Here we gather the calculated lattice parameter a and minimum direct gap of 7 crystals of space group P3m1 that contain antimony. Every value was obtained with PBE+D3 using CP2K.

| crystal | a (Å) | minimum direct gap (eV) |
|---|---|---|
| InAlSb2 | 4.506 | 0.29 |
| Al2SbAs | 4.198 | 0.31 |
| B3SbAsP | 3.449 | 1.47 |
| Al2GaSb3 | 4.382 | 0.48 |
| Al3SbAsP | 4.092 | 0.64 |
| Al2InSb3 | 4.480 | 0.58 |
| Al4SbAs3 | 4.110 | 0.57 |

The table suggests that the lattice parameter a runs against the minimum direct gap, so that a larger minimum direct gap generally goes along with a smaller lattice parameter a. Al2InSb3 and Al2SbAs run against this tendency. Al2InSb3 has the larger minimum direct gap (0.58 eV against 0.31 eV), while its lattice parameter a of 4.480 Å is larger than the 4.198 Å of Al2SbAs. B3SbAsP stands out with a minimum direct gap of 1.47 eV, the largest in the table, while the minimum direct gap of InAlSb2, at 0.29 eV, is the smallest.